### Computed formation energy and mean nearest-neighbour distance for crystals of three elements

Calculations with AM05 in SIESTA yield the formation energy and mean nearest-neighbour distance of the 11 crystals of three elements in the table.

| crystal | formation energy (eV/atom) | mean nearest-neighbour distance (Å) |
|---|---|---|
| Ga3In5Te8 (C2) | -0.25 | 2.838 |
| Ag2Au3Sn (C2/m) | -0.05 | 2.837 |
| Cs4MoS4 (P-43m) | -1.02 | 2.834 |
| Zn4Se3S (P3m1) | -0.62 | 2.416 |
| Zn2SeS (F-43m) | -0.70 | 2.357 |
| Hf3C2N (I4/mmm) | -1.42 | 2.278 |
| HfMoN2 (P3m1) | -1.13 | 2.211 |
| Ti2MoN3 (Immm) | -1.56 | 2.090 |
| TaBiO4 (Cmmm) | -2.08 | 2.041 |
| Ga2CdO4 (I-4) | -1.57 | 1.911 |
| HfWO5 (I4mm) | -2.64 | 1.864 |

As a tendency, crystals whose mean nearest-neighbour distance is larger also have a higher formation energy. A counterexample is Ga3In5Te8, whose mean nearest-neighbour distance of 2.838 Å is larger than the 2.837 Å of Ag2Au3Sn, while its formation energy, -0.25 eV/atom, is lower than the -0.05 eV/atom found for Ag2Au3Sn.

A mean formation energy of -2.10 eV/atom holds for the 3 crystals that contain oxygen, and one of -0.84 eV/atom for the others. No crystal in the table exceeds the formation energy of Ag2Au3Sn (-0.05 eV/atom), and none falls below that of HfWO5 (-2.64 eV/atom).